Computed values of outward shift of the neighbours and maximum shift of a host atom for point defects in crystals that contain silicon

For 10 point defects in crystals that contain silicon, the outward shift of the neighbours and maximum shift of a host atom were calculated with r2SCAN, using VASP, and the results are collected in the following table.

| crystal | crystal structure | defect | mean outward shift of neighbours (Å) | max. shift of a host atom (Å) |
|---|---|---|---|---|
| Si3Sn | P3m1 | Sn vacancy, cell of 35 atoms | -0.5 | 0.66 |
| Si9Sn | R3m | Si vacancy (site 5 of 9), cell of 29 atoms | -0.2 | 0.42 |
| TiSiO4 | F-43m | Si-on-Ti antisite, cell of 24 atoms | -0.2 | 0.16 |
| TiCoSi | P-62m | Si vacancy (next to 3 Co and 6 Ti), cell of 26 atoms | -0.1 | 0.23 |
| SiGe2 | P3m1 | Si vacancy (site 1 of 2), cell of 23 atoms | -0.1 | 0.47 |
| Ti5V3Si8 | Cmmm | Ti vacancy (site 1 of 3), cell of 31 atoms | 0.0 | 0.13 |
| V3Si | Pm-3n | V-on-Si antisite, cell of 32 atoms | 0.0 | 0.02 |
| Si4Ge3C | R3m | Ge-on-Si antisite (site 3 of 4), cell of 32 atoms | 0.1 | 0.05 |
| TaWMoSi6 | Cm | Ta-on-Si antisite (next to 3 Mo, 5 Si and 2 Ta), cell of 27 atoms | 0.1 | 0.09 |
| Si3GeO8 | C2 | Ge-on-Si antisite (site 1 of 2), cell of 24 atoms | 0.1 | 0.16 |

The maximum shift of a host atom ranges from 0.02 Å for the V-on-Si antisite in V3Si to 0.66 Å for the Sn vacancy in Si3Sn. A tendency can be seen in the table: where the outward shift of the neighbours is larger, the maximum shift of a host atom is usually smaller. If the Ge-on-Si antisite in Si3GeO8 is compared with the V-on-Si antisite in V3Si, the tendency is seen to be reversed. The outward shift of the neighbours of the Ge-on-Si antisite in Si3GeO8 (0.1 Å) is larger than that of the V-on-Si antisite in V3Si (0.0 Å), whereas its maximum shift of a host atom (0.16 Å) is larger than that of the V-on-Si antisite in V3Si (0.02 Å).